For 16 crystals that contain ruthenium, formation energy, basal-plane product of resistivity and mean free path and basal-plane Drude plasma energy were calculated with r2SCAN in the unnamed plane-wave code, and the table gives the results.

\begin{tabular}{lrrr}
\hline
crystal & formation energy (eV/atom) & basal-plane product of resistivity and mean free path (×10⁻¹⁶ Ω m²) & basal-plane Drude plasma energy (eV) \\
\hline
Ru3MoSi2 (P4/mmm) & -0.479 & 8.13 & 6.588 \\
Ru2Mo (I4/mmm) & 0.116 & 4.19 & 8.172 \\
NbPtRu2 (P4/mmm) & -0.444 & 7.72 & 6.348 \\
Ru3Mo (P-6m2) & 0.055 & 5.24 & 7.388 \\
AlRu (WC type) & -0.515 & 12.04 & 5.288 \\
Al3NiCuRu (P3m1) & -0.553 & 9.53 & 5.417 \\
LaRu2Ge2 (I4/mmm) & -0.740 & 26.31 & 3.201 \\
Al3Rh2Ru (P4/mmm) & -1.055 & 14.13 & 5.107 \\
TiAlRu2 (P4/mmm) & -0.829 & 10.86 & 5.397 \\
Ti3Ru2W (P4/mmm) & -0.542 & 8.24 & 6.001 \\
NbCo2Ru (P4/mmm) & -0.043 & 7.59 & 5.121 \\
TiAl2Ru3 (P4/mmm) & -0.791 & 7.66 & 6.284 \\
Al3Co2Ru (P4/mmm) & -0.595 & 12.26 & 4.713 \\
VIrRuGe (P4mm) & -0.242 & 7.47 & 5.892 \\
CuRu3 (P-6m2) & 0.120 & 5.49 & 7.343 \\
TiNb2Ru3 (P4/mmm) & -0.441 & 8.20 & 5.431 \\
\hline
\end{tabular}

At the ends of the formation energy range stand Al3Rh2Ru, with −1.055 eV/atom, and CuRu3, with 0.120 eV/atom. Broadly, formation energy falls as basal-plane product of resistivity and mean free path rises. The tendency fails for AlRu and TiAl2Ru3: basal-plane product of resistivity and mean free path 12.04 ×10⁻¹⁶ Ω m² against 7.66 ×10⁻¹⁶ Ω m², formation energy −0.515 eV/atom against −0.791 eV/atom. The crystal with the larger basal-plane product of resistivity and mean free path, AlRu, has the higher formation energy. Split by whether they contain aluminium, the crystals give mean formation energies of −0.723 eV/atom for the 6 that do and −0.264 eV/atom for the others.